# Crystals of space group Im-3m: bulk modulus and Poisson's ratio

The following table collects bulk modulus and Poisson's ratio for 8 crystals of space group Im-3m. These are calculated values, obtained with PET-OMAD-S using UPET 0.3.1. The mean atomic mass follows from the formula alone, so it is not among the calculated results.

| crystal | bulk modulus (GPa) | Poisson's ratio | mean atomic mass (u) |
|---|---|---|---|
| Zn7Pt3 | 91.8 | 0.447 | 104 |
| ReW3O12 | 237.5 | 0.277 | 58 |
| Al4CoOs3 | 223.3 | 0.284 | 92 |
| Sc4CuAg3 | 87.2 | 0.328 | 71 |
| Mg4Ag3Au | 71.7 | 0.322 | 77 |
| Ti4Be3Ru | 144.4 | 0.316 | 40 |
| Mg4AuRh3 | 115.6 | 0.302 | 75 |
| YSc3Cu4 | 85.4 | 0.305 | 60 |

There is a tendency in the table for the bulk modulus to be lower where the Poisson's ratio is higher. The tendency is not without exceptions. Compare Zn7Pt3 with Mg4Ag3Au: the Poisson's ratio of Zn7Pt3, 0.447, is higher than the 0.322 of Mg4Ag3Au, and yet the bulk modulus of Zn7Pt3, 91.8 GPa, is higher than that of Mg4Ag3Au, 71.7 GPa.

A similar Poisson's ratio does not mean a similar bulk modulus. Mg4Ag3Au (0.322) and Ti4Be3Ru (0.316) show this, with bulk moduli of 71.7 GPa and 144.4 GPa. Among the crystals in the table, ReW3O12 has the highest bulk modulus (237.5 GPa), and Mg4Ag3Au has the lowest bulk modulus (71.7 GPa).